The following 8 crystals of space group Immm are listed with their phonon-limited resistivity at 300 K and volume per atom, as calculated in the unnamed plane-wave code with r2SCAN.

<table>
<tr><th>crystal</th><th>resistivity from phonons at 300 K (μΩ cm)</th><th>volume per atom (Å³)</th></tr>
<tr><td>Cu2Rh</td><td>10</td><td>12.4</td></tr>
<tr><td>NiRh2</td><td>13</td><td>12.7</td></tr>
<tr><td>Rh2Ru</td><td>8</td><td>13.6</td></tr>
<tr><td>Nb2CoSi2</td><td>30</td><td>14.0</td></tr>
<tr><td>PdRh2</td><td>12</td><td>14.1</td></tr>
<tr><td>PtRu2</td><td>10</td><td>14.1</td></tr>
<tr><td>PtRh2</td><td>7</td><td>14.2</td></tr>
<tr><td>Nb2PtSi2</td><td>27</td><td>15.3</td></tr>
</table>

No clear connection between volume per atom and phonon-limited resistivity at 300 K is apparent here. Volume per atom ranges from 12.4 Å³ for Cu2Rh to 15.3 Å³ for Nb2PtSi2.